## Volume per atom and phonon-limited resistivity at 300 K for a set of crystals with the Heusler structure

The table lists volume per atom and phonon-limited resistivity at 300 K for 8 crystals with the Heusler structure, calculated with PBEsol in the unnamed code. The mean atomic mass is not a calculated result but follows from the formula.

```
crystal  volume per atom (Å³)  mean atomic mass (u)  resistivity from phonons at 300 K (μΩ cm)
Al2CoIr                  12.4                    76                                          5
MgScZn2                  17.1                    50                                         10
TiTaW2                   16.0                   149                                         11
Ti2NiMo                  14.1                    63                                         12
TiTaMo2                  15.8                   105                                         12
MgScAg2                  18.4                    71                                         14
TiAlRu2                  13.7                    69                                         22
HfAlNi2                  13.7                    81                                         35
```

The phonon-limited resistivity at 300 K ranges from 5 μΩ cm for Al2CoIr to 35 μΩ cm for HfAlNi2. Here the phonon-limited resistivity at 300 K gives no clear indication of the volume per atom. The 3 crystals that contain aluminium have a mean phonon-limited resistivity at 300 K of 21 μΩ cm, the others one of 12 μΩ cm.